For 12 crystals of space group Cmmm, the maximum atomic spin moments listed here were calculated with r2SCAN, using VASP. The crystal structures had been relaxed with PBEsol before these calculations. Unlike the other columns, the mean atomic mass comes from the formula, not from the calculations. Whether every one of these crystals can be made is not something these calculations reveal, and some exist only on paper.

| crystal | mean atomic mass (u) | max. spin moment of an atom (μB) |
|---|---|---|
| TaVSe2O2 | 70 | 1.8 |
| CoNiPt2 | 127 | 2.1 |
| FeW | 120 | 2.4 |
| NbCrS4 | 46 | 2.7 |
| FeNiPt2 | 126 | 3.3 |
| MnCo2Ni5 | 58 | 3.4 |
| MnCo2Pt5 | 144 | 3.9 |
| MnCo2Pd5 | 88 | 3.9 |
| TaFePb4O8 | 85 | 4.1 |
| MnNiF4 | 32 | 4.6 |
| GdCo2Ni3 | 75 | 6.7 |
| LaGdRu4Si4 | 81 | 6.8 |

In this table the maximum atomic spin moment and the mean atomic mass show no clear relation. The maximum atomic spin moment ranges from 1.8 μB for TaVSe2O2 to 6.8 μB for LaGdRu4Si4.